# Calculated Debye temperature, elastic constant C13 and elastic constant C44 of crystals that contain gallium

Listed below are the Debye temperature, elastic constant C13 and elastic constant C44 of 11 crystals that contain gallium, each computed at the r2SCAN level with VASP.

| crystal | elastic Debye temperature (K) | C13 (GPa) | C44 (GPa) |
|---|---|---|---|
| GaInSb2 (P3m1) | 225.91 | 21.34 | 21.46 |
| GaAgSe2 (P-4m2) | 207.78 | 49.77 | 21.81 |
| GaAlSb2 (P3m1) | 279.81 | 23.67 | 26.50 |
| Al2GaBiAs2 (P3m1) | 293.72 | 29.67 | 31.48 |
| AlGa2Sb3 (I-4m2) | 277.35 | 38.78 | 41.85 |
| Ga5BAs6 (P3m1) | 368.87 | 36.23 | 46.74 |
| GaPd5P (P4/mmm) | 355.15 | 129.98 | 66.57 |
| GaWBiO6 (P312) | 405.54 | 101.71 | 70.20 |
| ScGaO3 (R3c) | 615.11 | 119.50 | 79.95 |
| Y3GaN4 (R-3m) | 471.52 | 90.62 | 83.19 |
| AlGaO3 (R3c) | 799.18 | 128.87 | 118.67 |

A tendency was seen for the elastic constant C44 to be higher in crystals with a higher Debye temperature. An exception was GaInSb2, whose Debye temperature of 225.91 K exceeded the 207.78 K of GaAgSe2, while its elastic constant C44 of 21.46 GPa was lower than the 21.81 GPa of GaAgSe2. For the 3 crystals that contain oxygen, the Debye temperature averaged 606.61 K. The other crystals averaged 310.01 K. Among these crystals, the Debye temperature reached its maximum of 799.18 K for AlGaO3 and its minimum of 207.78 K for GaAgSe2.